**Calculated ionisation energy and band gap for films with (111) faces**

Below are ionisation energy and band gap for 7 films with (111) faces. All numbers come from PBE+D3(BJ) calculations run in CP2K 2026.2.

| crystal | crystal structure | film | ionisation energy (eV) | band gap (eV) |
|---|---|---|---|---|
| Ge3Br(111) | – | 10 Å, H-capped, Br at the surface | 5.464 | 0.199 |
| Ge3F(111) | – | 10 Å, H-capped, F at the surface | 7.246 | 0.261 |
| Mg2Sn(111) | antifluorite | 3.9 Å | 3.763 | 0.325 |
| Ge3Cl(111) | – | 10 Å, H-capped, Cl at the surface | 5.951 | 0.326 |
| Ge3H(111) | – | 10 Å, H-capped, H at the surface | 4.455 | 0.506 |
| Rb2Se(111) | antifluorite | 18.4 Å | 2.961 | 1.745 |
| CeO2(111) | fluorite | 9.5 Å | 6.305 | 1.837 |

Of all entries, Ge3F(111) has the highest ionisation energy (7.246 eV) and Rb2Se(111) the lowest (2.961 eV). For these entries, ionisation energy and band gap appear unrelated. Mean ionisation energy: 5.779 eV for the 4 crystals that contain germanium, 4.343 eV for all others.